### Crystals of two elements compared by elastic constant C13 and transverse speed of sound

Below are elastic constant C13 and transverse speed of sound for 12 crystals of two elements. All numbers come from optB88-vdW calculations run in CP2K 2026.2.

```
crystal            C13 (GPa)  transverse speed of sound (km/s)
AuSi (NiAs type)       72.29                               1.2
LiAu2 (CdI2 type)      49.57                               1.3
PdTe (NiAs type)       70.50                               1.6
Zr2Pd (I4/mmm)        106.62                               2.5
TaAs (I4_1md)         117.18                               2.7
TaAs (WC type)        134.31                               2.9
NbAs (I4_1md)         106.94                               3.2
TaP (WC type)         147.88                               3.4
TaN (NiAs type)       143.31                               3.7
NbP (I4_1md)          120.01                               4.1
GaN (wurtzite)         79.55                               4.2
NbN (NiAs type)       155.83                               4.6
```

Broadly, where the elastic constant C13 is higher, the transverse speed of sound is higher too. TaAs (WC type) and GaN go against this: TaAs (WC type) has the higher elastic constant C13 (134.31 GPa against 79.55 GPa), yet its transverse speed of sound is lower, 2.9 km/s against 4.2 km/s. The 3 crystals that contain nitrogen have a mean transverse speed of sound of 4.2 km/s. The others average 2.5 km/s.